**Lattice parameter c and formation energy across crystals of space group P-6m2, computed values**

The table below lists the lattice parameter c and formation energy of 8 crystals of space group P-6m2, all calculated with RPBE in Quantum ESPRESSO 7.5.

| crystal | c (Å) | formation energy (eV/atom) |
|---|---|---|
| Fe2CoNi | 8.4254 | 0.045 |
| WMoN2 | 5.7852 | -0.059 |
| TaNbC2 | 5.7665 | -0.213 |
| Cd2BiCl | 6.1447 | -0.316 |
| VWN2 | 5.5255 | -0.548 |
| HfWN2 | 5.9472 | -0.695 |
| TaNbP2 | 6.6925 | -0.947 |
| TaNbN2 | 5.8069 | -0.993 |

The highest formation energy belongs to Fe2CoNi (0.045 eV/atom), the lowest formation energy to TaNbN2 (-0.993 eV/atom). We looked for a trend between the lattice parameter c and the formation energy here and found none worth stating. The lattice parameter c of WMoN2 (5.7852 Å) is very close to that of TaNbN2 (5.8069 Å), while the formation energy is clearly different: -0.059 eV/atom for WMoN2 and -0.993 eV/atom for TaNbN2.